## Results for films with (001) faces: maximum atomic spin moment and work function

This table contains maximum atomic spin moment and work function of 8 films with (001) faces. The values come from PBE calculations run in VASP. Structures used here come from an earlier relaxation with PBEsol.

```
crystal         crystal structure                     film  max. spin moment of an atom (μB)  work function (eV)
VO2(001)                 P4_2/mnm                    7.0 Å                              0.94               4.702
FeSi(001)                   P2_13                    8.8 Å                              1.64               4.469
CoNi2CuPt(001)                  –  12 Å, Pt at the surface                              1.66               5.385
Co(001)                         –  14 Å, Co at the surface                              1.81               4.630
MnB(001)                     Pnma                    8.1 Å                              2.26               4.799
FeB(001)                     Pnma                    4.0 Å                              2.33               4.766
CrO2(001)                P4_2/mnm                    7.2 Å                              2.67               6.016
MnTe2(001)                   Pa-3                    6.3 Å                              3.21               4.326
```

No clear relation between maximum atomic spin moment and work function is seen in this table. The work function ranges from 4.326 eV for MnTe2(001) to 6.016 eV for CrO2(001). Similar maximum atomic spin moment does not imply similar work function: FeSi(001) (1.64 μB, 4.469 eV) and CoNi2CuPt(001) (1.66 μB, 5.385 eV) are an example.